We calculated the work function, surface energy and density of states near the Fermi level of 9 films that contain carbon. The method was PBEsol, and the program was GPAW. The results fill the table below.

| crystal | crystal structure | film | work function (eV) | surface energy (J/m²) | DOS within 0.2 eV of the Fermi level (states/eV per atom) |
|---|---|---|---|---|---|
| Hf2CN(010) | Pmmn | 4.5 Å | 2.514 | 1.995 | 0.33 |
| Ti3CN2(001) | I4/mmm | 19.1 Å | 3.033 | 1.333 | 0.34 |
| MoC(110) | zinc blende | 9.9 Å | 4.871 | 2.027 | 0.60 |
| Ti2VC2N(110) | I4mm | 4.2 Å | 3.525 | 1.764 | 0.48 |
| SiGe3SnPb2C(010) | Amm2 | 12.4 Å | 4.421 | 0.824 | 0.38 |
| W6C5(010) | C2/m | 4.6 Å | 4.922 | 3.136 | 0.68 |
| Hf3C2N(010) | Immm | 9.1 Å | 3.301 | 1.849 | 0.15 |
| Si4GeC(100) | Imm2 | 5.4 Å | 4.941 | 1.244 | 0.52 |
| GeSn2C(10-10) | P6_3mc | 6.8 Å | 4.404 | 0.660 | 0.38 |

As a rule, the work function goes up with the density of states near the Fermi level. It is a tendency, not a law. The tendency does not hold for Ti2VC2N(110) and SiGe3SnPb2C(010). With 0.48 states/eV per atom against 0.38 states/eV per atom, Ti2VC2N(110) has the higher density of states near the Fermi level, but with 3.525 eV against 4.421 eV, its work function is smaller. The work function ranges from 2.514 eV for Hf2CN(010) up to 4.941 eV for Si4GeC(100). On average, the work function is 3.093 eV for the 4 crystals that contain nitrogen, and 4.712 eV for the others.